The table lists the density and volume per atom of 9 crystals of space group P-3m1 that contain tellurium, calculated with AM05 in SIESTA. No calculation was needed for the mean atomic mass, which followed from the formula.

\begin{tabular}{lrrr}
\hline
crystal & density (g/cm³) & mean atomic mass (u) & volume per atom (Å³) \\
\hline
Mg3Te2Se & 4.6 & 68 & 24.432 \\
Mg2ZnTe3 & 5.5 & 83 & 24.998 \\
Ni4Te3Se & 8.4 & 87 & 17.274 \\
Zn3Te2Se & 7.0 & 88 & 20.999 \\
CoNiTe4 & 7.8 & 105 & 22.265 \\
Sn3Te2Se & 6.3 & 115 & 30.192 \\
GeSn2Te3 & 6.4 & 115 & 29.971 \\
Hg3Te2Se & 10.3 & 156 & 25.142 \\
Pb3Te2Se & 8.2 & 159 & 32.351 \\
\hline
\end{tabular}

The volume per atom was largest for Pb3Te2Se, with 32.351 Å³, and smallest for Ni4Te3Se, with 17.274 Å³. Crystals with a higher mean atomic mass mostly had a larger volume per atom as well.

Ni4Te3Se (mean atomic mass 87 u, volume per atom 17.274 Å³) and Mg3Te2Se (mean atomic mass 68 u, volume per atom 24.432 Å³) did not fit: the crystal with the higher mean atomic mass had the smaller volume per atom. With an almost equal mean atomic mass, at 156 u and 159 u, Hg3Te2Se and Pb3Te2Se still differed in the volume per atom, at 25.142 Å³ and 32.351 Å³.